Here we list 11 crystals that contain gallium together with their band gap and volume per atom. The values are results of PBE calculations that we run in ABINIT 10.8.3.

| crystal | structure | band gap (eV) | volume per atom (Å³) |
|---|---|---|---|
| AlGaBi2 | P-4m2 | 0.00 | 33.517 |
| GaIn2As3 | I-4m2 | 0.00 | 27.665 |
| Ga2In2SbP3 | Cmm2 | 0.00 | 25.858 |
| Ga2InAsP2 | Imm2 | 0.45 | 23.627 |
| Ga5AsP4 | R3m | 1.08 | 21.427 |
| Ga2CS | R3m | 0.95 | 16.602 |
| Ga2PN | P-4m2 | 0.00 | 15.999 |
| AlGaPN | Pmm2 | 0.00 | 15.537 |
| GaIn2N3 | I-4m2 | 0.00 | 14.581 |
| GaRu | CsCl type | 0.00 | 13.894 |
| Cr3GaO | Pm-3m | 0.00 | 11.246 |

Sorting by band gap does not bring the volume per atom values into any clear order. For the 3 crystals that contain nitrogen, the mean volume per atom is 15.372 Å³. For all others it is 21.730 Å³. The table places AlGaBi2 at one end of the volume per atom range, with 33.517 Å³, and Cr3GaO at the other, with 11.246 Å³.